In the table below are the bulk modulus and Poisson's ratio of 13 crystals that contain sulfur. These values were not taken from elsewhere but calculated by us with PET-OMAD-S in UPET.

| crystal | bulk modulus (GPa) | Poisson's ratio |
|---|---|---|
| Be5SeS4 (I-4m2) | 88.87 | 0.23 |
| Sc2GeS4 (I-4m2) | 71.20 | 0.26 |
| ZnCd3SeS3 (R3m) | 60.83 | 0.35 |
| Zn3Cd2TeS4 (R3m) | 60.36 | 0.35 |
| InTlSeS (P4/mmm) | 56.79 | 0.38 |
| Mg2Cd2Se3S (Cm) | 49.99 | 0.37 |
| Hg6TeSe3S2 (C2) | 49.79 | 0.38 |
| Sc2TeS2 (Immm) | 49.66 | 0.23 |
| Ba2SnS3 (P-3m1) | 49.50 | 0.29 |
| Hg3TeSeS (Imm2) | 48.44 | 0.39 |
| LiGaSnS4 (I-4) | 25.02 | 0.26 |
| GeSeS (Pc) | 17.96 | 0.22 |
| Cs4SnTeS3 (R3m) | 11.36 | 0.32 |

The highest bulk modulus in the table belongs to Be5SeS4 (88.87 GPa), and the lowest to Cs4SnTeS3 (11.36 GPa). Within this set, the bulk modulus does not follow the Poisson's ratio in any recognisable way. On average, the bulk modulus is 28.63 GPa among the 3 crystals that contain tin, compared with 55.39 GPa among the rest of the table.